Crystals of space group Pmn2_1, minimum direct gaps

For 6 crystals of space group Pmn2_1 I ran LDA calculations in SIESTA to get the minimum direct gaps. The values are in the table. I used structures relaxed beforehand with PBEsol. The mean atomic mass is not a result of the calculations. It follows from the formula.

```
crystal     minimum direct gap (eV)  mean atomic mass (u)
AlBN2                           4.6                    16
Li3AsO4                         4.2                    20
LiGaS2                          1.5                    35
HfTiO4                          3.4                    48
Ga2SeS                          1.6                    63
BaSrCa2Sn2                      0.3                    90
```

The minimum direct gap of AlBN2, 4.6 eV, is the largest minimum direct gap here, while that of BaSrCa2Sn2, 0.3 eV, is the smallest minimum direct gap. On the whole the mean atomic mass falls as the minimum direct gap rises, with some exceptions. HfTiO4 and LiGaS2 do not fit the trend: minimum direct gap 3.4 eV against 1.5 eV, yet mean atomic mass 48 u against 35 u, so the mean atomic mass of HfTiO4 is higher.